### Point defects in crystals that contain nickel: distance to the site's neighbours and change in volume per atom

This table holds distance to the site's neighbours and change in volume per atom of 19 point defects in crystals that contain nickel. Each value is an r2SCAN result from the unnamed code.

| crystal | crystal structure | defect | mean distance to neighbours (Å) | change in volume (%) |
|---|---|---|---|---|
| CaAl2Ni3 | P6/mmm | Sr-doped, cell of 36 atoms | 3.201 | 1.0 |
| NiCuPd4Sn2 | Pmmm | Zn-doped, cell of 32 atoms | 2.759 | 1.2 |
| AlNi | CsCl type | Hf-doped, cell of 32 atoms | 2.686 | 4.4 |
| Al6NiPt3 | P3m1 | 16.7% Hg | 2.643 | 4.9 |
| Al4NiRu3 | Im-3m | Pd-doped, cell of 32 atoms | 2.611 | 0.9 |
| Ni4W | I4/m | Au-doped, cell of 30 atoms | 2.608 | 2.1 |
| Ni2Ge | P6_3/mmc | Co-doped, cell of 36 atoms | 2.600 | -0.2 |
| TiNiSi2 | Pmmm | Co-doped, cell of 32 atoms | 2.587 | 0.1 |
| CoNi3Si8 | Cmmm | 6.25% As | 2.579 | 1.9 |
| Al2NiRu | Heusler | Ga-doped, cell of 32 atoms | 2.532 | 0.1 |
| CoNiSi2 | Pmn2_1 | 6.25% Sb, −1.5% biaxial strain in the (100) plane | 2.527 | 2.4 |
| Al3NiCu | P3m1 | Fe-doped, cell of 45 atoms | 2.523 | 0.0 |
| Mn2CoNi9 | P4/mmm | Fe-doped, cell of 48 atoms | 2.487 | -0.2 |
| NiCu2SnSe4 | I-4 | Ga-doped, cell of 32 atoms | 2.440 | -1.6 |
| Sr2Ni2SiGe | Pmm2 | Ga-doped, cell of 24 atoms | 2.403 | 0.3 |
| CoNi4Si10 | Immm | 12.5% Cu | 2.375 | 1.4 |
| NiSi2 | fluorite | Be-doped, cell of 24 atoms | 2.332 | 0.5 |
| NiO | rock salt | 6.25% Au | 2.295 | 2.7 |
| AlTlNi6N2 | P4/mmm | 8.33% Zn | 1.998 | 2.5 |

Here the change in volume per atom varies without a clear connection to the distance to the site's neighbours. Similar distance to the site's neighbours does not mean similar change in volume per atom. For Al6NiPt3 with 16.7% Hg and Au-doped Ni4W, the distance to the site's neighbours is 2.643 Å and 2.608 Å, the change in volume per atom 4.9 % and 2.1 %.

Split the table into the 3 crystals that contain copper and the rest. The mean change in volume per atom is -0.1 % in the first group and 1.6 % in the second. 4.9 % for Al6NiPt3 with 16.7% Hg is the largest change in volume per atom listed. The smallest is -1.6 %, for Ga-doped NiCu2SnSe4.